## Calculated maximum zone-centre phonon frequency without LO shift and mean nearest-neighbour distance across crystals of two elements

The table lists the maximum zone-centre phonon frequency without LO shift and mean nearest-neighbour distance of 10 crystals of two elements, which we calculate with HSE06+D3 in VASP 6.6.1. The mean atomic mass does not come from the calculations but follows from the formula.

```
crystal           mean atomic mass (u)  max. phonon at Γ, no LO shift (cm⁻¹)  mean nearest-neighbour distance (Å)
CO2 (Pa-3)                        14.7                                  2455                               1.1620
CO2 (P4_2/mnm)                    14.7                                  2431                               1.1620
SN (P2_1/c)                       23.0                                  1006                               1.6227
SiS2 (P2_1/c)                     30.7                                   617                               2.1229
MoS2 (R3m)                        53.4                                   495                               2.3811
MoS2 (P6_3/mmc)                   53.4                                   498                               2.3808
MoSe2 (P6_3/mmc)                  84.6                                   373                               2.5057
Te2C (Pa-3)                       89.1                                  1132                               1.8962
InSe (P6_3/mmc)                   96.9                                   230                               2.6393
InSe (R3m)                        96.9                                   230                               2.6398
```

Where the maximum zone-centre phonon frequency without LO shift is higher, the mean nearest-neighbour distance is usually smaller. One exception involves Te2C and SN. The maximum zone-centre phonon frequency without LO shift of Te2C is higher (1132 cm⁻¹ against 1006 cm⁻¹), but its mean nearest-neighbour distance is larger (1.8962 Å against 1.6227 Å).